Tabulated longitudinal speed of sound, Debye temperature and shear modulus for crystals that contain germanium

The longitudinal speed of sound, Debye temperature and shear modulus of 10 crystals that contain germanium were calculated with PBEsol by means of Quantum ESPRESSO 7.5. The values are reported in the table below. It should be borne in mind that the mean atomic mass is determined by the chemical formula alone and was not calculated.

```
crystal,longitudinal speed of sound (km/s),mean atomic mass (u),elastic Debye temperature (K),shear modulus (GPa)
CaGe2 (I4/mmm),4.1,62,246.9,20.2
HfGeO4 (I4_1md),6.6,53,532.8,100.7
Ge5SnC6 (P31m),7.7,46,673.0,138.9
GeSnO4 (I4_1md),7.1,43,571.6,94.4
Ca3GeO (Pm-3m),6.3,42,474.8,53.3
ZrGe2SnO8 (Cmmm),7.6,40,621.0,105.3
SiGe5C6 (P31m),8.2,39,730.9,139.2
ZrGeO4 (R-3m),6.9,38,496.6,64.1
SiGe2SnO8 (P2/m),8.2,35,718.7,128.6
MgAl2GeN4 (I-4),9.0,26,759.1,101.3
```

A tendency is seen for the Debye temperature to increase with the longitudinal speed of sound: crystals with a higher longitudinal speed of sound mostly show a higher Debye temperature. The tendency does not hold for ZrGeO4 and HfGeO4. Here ZrGeO4 has the higher longitudinal speed of sound (6.9 km/s, against 6.6 km/s for HfGeO4), but its Debye temperature, 496.6 K, is lower than the 532.8 K found for HfGeO4.